Band gap, density and volume per atom for a set of crystals that contain copper

Below are calculated values of band gap, density and volume per atom for 6 crystals that contain copper. The calculations used PBE+U in VASP 6.6.1. Unlike the other columns, the mean atomic mass follows directly from the formula.

| crystal | structure | band gap (eV) | density (g/cm³) | volume per atom (Å³) | mean atomic mass (u) |
|---|---|---|---|---|---|
| ZnCuRh4O8 | F-43m | 0.00 | 7.04 | 11.26 | 48 |
| Cu2O | Pn-3m | 0.79 | 6.05 | 13.09 | 48 |
| Cu2Ag2SO | Cmm2 | 0.76 | 5.66 | 19.10 | 65 |
| GaCuO2 | P3m1 | 0.00 | 5.52 | 12.43 | 41 |
| Cu4SO | P-43m | 1.44 | 5.11 | 16.37 | 50 |
| Cu2S | Pn-3m | 2.32 | 4.31 | 20.42 | 53 |

- Cu2S has the largest volume per atom in the table, at 20.42 Å³. ZnCuRh4O8 has the smallest, at 11.26 Å³.
- In this table, the mean atomic mass tends to be higher where the volume per atom is larger.
- GaCuO2 and ZnCuRh4O8 do not fit the tendency. The volume per atom is 12.43 Å³ for GaCuO2 and 11.26 Å³ for ZnCuRh4O8. The mean atomic mass is 41 u for GaCuO2 and 48 u for ZnCuRh4O8, so the mean atomic mass of GaCuO2 is lower.
- The 3 crystals that contain sulfur have a mean volume per atom of 18.63 Å³. The others have a mean of 12.26 Å³.